### Crystals of three elements and their minimum direct gaps

This page gathers minimum direct gaps for 6 crystals of three elements. None of these numbers are measured. They come from PBEsol calculations run in FLEUR. The crystal structures had been relaxed with PBE before these calculations. The mean atomic mass column is not computed by the method. It is fixed by the formula of each crystal.

| crystal | mean atomic mass (u) | minimum direct gap (eV) |
|---|---|---|
| Li2TiF6 (P4_2/mnm) | 19.5 | 4.505 |
| MgGeO3 (R-3) | 29.0 | 3.743 |
| ScGaN2 (R-3m) | 35.7 | 2.618 |
| LiAgF2 (Pmn2_1) | 38.2 | 1.548 |
| CaHBr (P6_3/mmc) | 40.3 | 3.333 |
| SiSnC2 (P3m1) | 42.7 | 1.838 |

On the whole, a larger minimum direct gap goes with a lower mean atomic mass in this table. Expect some exceptions. The tendency does not hold for CaHBr and ScGaN2. The minimum direct gap of CaHBr is 3.333 eV and that of ScGaN2 is 2.618 eV, but the mean atomic mass of CaHBr (40.3 u) is higher than that of ScGaN2 (35.7 u). Li2TiF6 comes out on top in minimum direct gap, at 4.505 eV, while LiAgF2 sits at the bottom with 1.548 eV.